This table lists the Poisson's ratio, Young's modulus and volume per atom of 6 crystals that contain indium. All values were calculated with PBEsol+D3(BJ) in VASP.

\begin{tabular}{lrrrr}
\hline
crystal & structure & Poisson's ratio & Young's modulus (GPa) & volume per atom (Å³) \\
\hline
InTe & P6\_3/mmc & 0.272 & 41 & 33.07 \\
InSe & P6\_3/mmc & 0.281 & 45 & 27.62 \\
In4SbAs3 & P-43m & 0.318 & 61 & 28.88 \\
InCuSe2 & P-4m2 & 0.359 & 59 & 23.37 \\
InCuSeS & Pmm2 & 0.361 & 63 & 21.72 \\
CuInS2 & P-4m2 & 0.362 & 69 & 20.18 \\
\hline
\end{tabular}

Start with the extremes. InTe has the largest volume per atom in the table, at 33.07 Å³. CuInS2 has the smallest, at 20.18 Å³. Now compare volume per atom and Poisson's ratio. Crystals with a larger volume per atom mostly have a lower Poisson's ratio. This is a tendency, not a strict rule. The trend does not hold for every pair. Compare In4SbAs3 with InSe. The volume per atom of In4SbAs3 is 28.88 Å³, that of InSe is 27.62 Å³. But the Poisson's ratio of In4SbAs3 is higher, at 0.318 against 0.281. Look at the 3 crystals that contain copper. On average their volume per atom is 21.76 Å³. For all the others it is 29.86 Å³.